**Calculated maximum atomic spin moment and density of states near the Fermi level for point defects in crystals that contain sulfur**

The maximum atomic spin moment and density of states near the Fermi level given below were computed for 7 point defects in crystals that contain sulfur at the vdW-DF-C09 level, with SIESTA used for all runs. The crystal structures had been relaxed beforehand with PBE+D3(BJ), a different method from the one used here.

```
crystal    crystal structure                      defect  max. spin moment of an atom (μB)  DOS within 0.4 eV of the Fermi level (states/eV per atom)
TaWS4                  P-6m2   V-doped, cell of 24 atoms                               0.0                                                      0.350
ScVSe2S2                P3m1   N-doped, cell of 24 atoms                               0.0                                                      0.487
TiWTe2S2               P-6m2  Sb-doped, cell of 24 atoms                               0.1                                                      0.456
VWSe2S2                 P3m1                    12.5% As                               0.7                                                      0.442
VWS4                   P-6m2  Ta-doped, cell of 24 atoms                               0.7                                                      0.426
NbVS4                  P-6m2  Ti-doped, cell of 24 atoms                               0.9                                                      0.590
ZrNbMo2S8               P3m1  Fe-doped, cell of 36 atoms                               1.2                                                      0.392
```

The highest density of states near the Fermi level in the table is found for Ti-doped NbVS4 (0.590 states/eV per atom), and the lowest density of states near the Fermi level for V-doped TaWS4 (0.350 states/eV per atom). When maximum atomic spin moment is compared with density of states near the Fermi level, no clear pattern is found for these crystals.